The table lists the formation energy, volume per atom and density of 8 crystals of space group Fd-3m that contain oxygen. All values were calculated with SevenNet-0 in SevenNet.

```json
[
  {"crystal": "Os2As2O7", "formation energy (eV/atom)": -0.82, "volume per atom (Å³)": 11.8, "density (g/cm³)": 8.2},
  {"crystal": "Lu2Zr2O7", "formation energy (eV/atom)": -3.43, "volume per atom (Å³)": 13.0, "density (g/cm³)": 7.5},
  {"crystal": "Zr2CO", "formation energy (eV/atom)": -1.76, "volume per atom (Å³)": 12.7, "density (g/cm³)": 6.9},
  {"crystal": "Sn2Sb2O7", "formation energy (eV/atom)": -1.40, "volume per atom (Å³)": 13.6, "density (g/cm³)": 6.6},
  {"crystal": "RbTe2O6", "formation energy (eV/atom)": -1.22, "volume per atom (Å³)": 16.2, "density (g/cm³)": 5.0},
  {"crystal": "KTe2O6", "formation energy (eV/atom)": -1.20, "volume per atom (Å³)": 16.0, "density (g/cm³)": 4.5},
  {"crystal": "Cu2O", "formation energy (eV/atom)": -0.24, "volume per atom (Å³)": 25.0, "density (g/cm³)": 3.2},
  {"crystal": "TiO2", "formation energy (eV/atom)": -3.04, "volume per atom (Å³)": 24.8, "density (g/cm³)": 1.8}
]
```

Cu2O has the largest volume per atom, with 25.0 Å³. Os2As2O7 has the smallest, with 11.8 Å³. The density and the volume per atom tend to move in opposite directions. There may be exceptions. An exception is Lu2Zr2O7. Its density of 7.5 g/cm³ is higher than the 6.9 g/cm³ of Zr2CO. Its volume per atom of 13.0 Å³ is larger than the 12.7 Å³ of Zr2CO. Compare Lu2Zr2O7 with Zr2CO. Lu2Zr2O7 has more volume per atom. But its mean atomic mass is 59 u, while that of Zr2CO is 53 u. Because density is mass over volume, the heavier atoms make Lu2Zr2O7 the denser crystal.